Mean nearest-neighbour distance, density of states near the Fermi level and Fermi velocity of crystals that contain zirconium

Calculations with PBEsol in VASP 6.6.1 give the mean nearest-neighbour distance, density of states near the Fermi level and Fermi velocity shown here. The set holds 11 crystals that contain zirconium.

```json
[
  {"crystal": "ZrHfZn (I4mm)", "mean nearest-neighbour distance (Å)": 2.872, "DOS within 0.2 eV of the Fermi level (states/eV per atom)": 0.93, "mean Fermi velocity (×10⁵ m/s)": 3.4},
  {"crystal": "ZrNb (P2_1/m)", "mean nearest-neighbour distance (Å)": 2.821, "DOS within 0.2 eV of the Fermi level (states/eV per atom)": 1.45, "mean Fermi velocity (×10⁵ m/s)": 3.2},
  {"crystal": "ZrZnAg2 (Heusler)", "mean nearest-neighbour distance (Å)": 2.816, "DOS within 0.2 eV of the Fermi level (states/eV per atom)": 0.36, "mean Fermi velocity (×10⁵ m/s)": 5.7},
  {"crystal": "ZrTaZnIr (P4mm)", "mean nearest-neighbour distance (Å)": 2.730, "DOS within 0.2 eV of the Fermi level (states/eV per atom)": 0.81, "mean Fermi velocity (×10⁵ m/s)": 3.5},
  {"crystal": "ZrTiSi2 (P2/m)", "mean nearest-neighbour distance (Å)": 2.615, "DOS within 0.2 eV of the Fermi level (states/eV per atom)": 0.49, "mean Fermi velocity (×10⁵ m/s)": 4.1},
  {"crystal": "Zr2SeN (R-3m)", "mean nearest-neighbour distance (Å)": 2.404, "DOS within 0.2 eV of the Fermi level (states/eV per atom)": 0.43, "mean Fermi velocity (×10⁵ m/s)": 4.8},
  {"crystal": "Zr2SN (R-3m)", "mean nearest-neighbour distance (Å)": 2.365, "DOS within 0.2 eV of the Fermi level (states/eV per atom)": 0.39, "mean Fermi velocity (×10⁵ m/s)": 5.7},
  {"crystal": "ZrWSiC (R3m)", "mean nearest-neighbour distance (Å)": 2.287, "DOS within 0.2 eV of the Fermi level (states/eV per atom)": 0.40, "mean Fermi velocity (×10⁵ m/s)": 3.6},
  {"crystal": "ZrSiN2 (P4/mmm)", "mean nearest-neighbour distance (Å)": 2.224, "DOS within 0.2 eV of the Fermi level (states/eV per atom)": 0.42, "mean Fermi velocity (×10⁵ m/s)": 7.4},
  {"crystal": "ZrAlCN (P4/mmm)", "mean nearest-neighbour distance (Å)": 2.209, "DOS within 0.2 eV of the Fermi level (states/eV per atom)": 0.25, "mean Fermi velocity (×10⁵ m/s)": 5.2},
  {"crystal": "ZrTiCN (R3m)", "mean nearest-neighbour distance (Å)": 2.196, "DOS within 0.2 eV of the Fermi level (states/eV per atom)": 0.30, "mean Fermi velocity (×10⁵ m/s)": 6.7}
]
```

Compare the two ends. ZrHfZn shows the largest mean nearest-neighbour distance, 2.872 Å. ZrTiCN shows the smallest mean nearest-neighbour distance, 2.196 Å. Crystals with a larger mean nearest-neighbour distance mostly have a higher density of states near the Fermi level as well. The trend is not strict. Take ZrZnAg2 and Zr2SeN. ZrZnAg2 has the larger mean nearest-neighbour distance, 2.816 Å against 2.404 Å. But its density of states near the Fermi level is lower, 0.36 states/eV per atom against 0.43 states/eV per atom. The same happens with Zr2SN and ZrSiN2. Here Zr2SN has a larger mean nearest-neighbour distance (2.365 Å, compared with 2.224 Å for ZrSiN2). Its density of states near the Fermi level, however, is lower. The values are 0.39 states/eV per atom for Zr2SN and 0.42 states/eV per atom for ZrSiN2. By mean nearest-neighbour distance, ZrNb and ZrZnAg2 are almost equal (2.821 Å and 2.816 Å). By density of states near the Fermi level, they are not: 1.45 states/eV per atom against 0.36 states/eV per atom.